In the following table you will find 8 films that contain bismuth together with their electron affinity and minimum direct gap. All of these numbers were calculated with r2SCAN+rVV10 in VASP. The crystal structures used here had already been relaxed with PBEsol.

```
crystal          crystal structure                    film  electron affinity (eV)  minimum direct gap (eV)
BaLaHfBiO6(001)                  –  9 Å, Bi at the surface                     2.3                      3.3
KBiS2(11-20)                  R-3m                   6.1 Å                     3.4                      1.0
Al3InBi3As(010)                 Cm                   4.4 Å                     3.5                      1.7
AgBiS2(11-20)                 R-3m                   8.0 Å                     3.8                      1.1
GaBi(110)              zinc blende                   9.0 Å                     4.0                      0.4
GaBiO3(11-20)                  R3c                  11.0 Å                     4.0                      2.8
Bi2Se3(100)                   Pnma                  17.5 Å                     4.3                      1.3
Bi2O3(001)                 P-42_1c                   8.3 Å                     4.4                      2.1
```

I find the largest minimum direct gap for BaLaHfBiO6(001), 3.3 eV, and the smallest for GaBi(110), 0.4 eV. The electron affinity and the minimum direct gap do not appear to be related in any clear way here. The 3 crystals that contain oxygen have a mean minimum direct gap of 2.7 eV, the others one of 1.1 eV.